## Table of density of states near the Fermi level, mean nearest-neighbour distance and surface energy for films with (110) faces

The table below lists the density of states near the Fermi level, mean nearest-neighbour distance and surface energy I have calculated so far for 19 films with (110) faces, using PBEsol in VASP.

| crystal | crystal structure | film | DOS within 0.2 eV of the Fermi level (states/eV per atom) | mean nearest-neighbour distance (Å) | surface energy (J/m²) |
|---|---|---|---|---|---|
| LaMg3(110) | Fm-3m | 5.3 Å | 0.848 | 3.1995 | 0.8 |
| Li2MgTl(110) | Heusler | 4.7 Å | 0.492 | 2.9493 | 0.6 |
| YCu(110) | CsCl type | 7.3 Å | 0.873 | 2.8798 | 1.2 |
| CdSnSe2(110) | P4/mmm | 8.7 Å | 0.137 | 2.8062 | 0.3 |
| RhPb(110) | CsCl type | 7.0 Å | 0.719 | 2.7838 | 0.5 |
| LuSe(110) | rock salt | 7.8 Å | 0.508 | 2.7389 | 1.0 |
| Pd8Mo(110) | I4/mmm | 17.4 Å | 0.910 | 2.6736 | 1.8 |
| Zr2CuPt(110) | P4/mmm | 4.7 Å | 1.467 | 2.6703 | 1.8 |
| AlGaAu(110) | half-Heusler | 8.5 Å | 0.445 | 2.6049 | 1.1 |
| VIr(110) | P4/mmm | 5.8 Å | 1.244 | 2.5864 | 3.3 |
| LiGaPd2(110) | Heusler | 4.2 Å | 0.367 | 2.5847 | 1.2 |
| AgRu3(110) | P4/mmm | 3.8 Å | 1.762 | 2.5431 | 2.6 |
| Al3CoPtIr(110) | P4mm | 6.1 Å | 0.732 | 2.5128 | 2.2 |
| CoNiRu2(110) | Pmmm | 8.4 Å | 1.385 | 2.4810 | 2.5 |
| TaAlNiRu(110) | P4mm | 4.2 Å | 0.727 | 2.4772 | 2.1 |
| RuSi(110) | CsCl type | 8.2 Å | 0.404 | 2.4693 | 2.0 |
| Al5CoNi4(110) | P4/mmm | 4.0 Å | 0.849 | 2.4559 | 2.0 |
| Fe2Ni3Pt(110) | P4/mmm | 5.4 Å | 1.269 | 2.4358 | 2.5 |
| Co(110) | fcc | 6.1 Å | 1.198 | 2.3527 | 2.9 |

As far as I can see, the surface energy tends to run against the mean nearest-neighbour distance: where the mean nearest-neighbour distance is larger, the surface energy is usually lower. I note an exception in VIr(110) compared with Al5CoNi4(110): its mean nearest-neighbour distance is larger (2.5864 Å versus 2.4559 Å), while its surface energy is higher (3.3 J/m² versus 2.0 J/m²). AgRu3(110) and RuSi(110) break the tendency as well. In my results AgRu3(110) has the larger mean nearest-neighbour distance, 2.5431 Å against 2.4693 Å for RuSi(110), while its surface energy of 2.6 J/m² is higher than the 2.0 J/m² I obtained for RuSi(110). Of the crystals in the table, VIr(110) has the highest surface energy (3.3 J/m²) and CdSnSe2(110) the lowest surface energy (0.3 J/m²).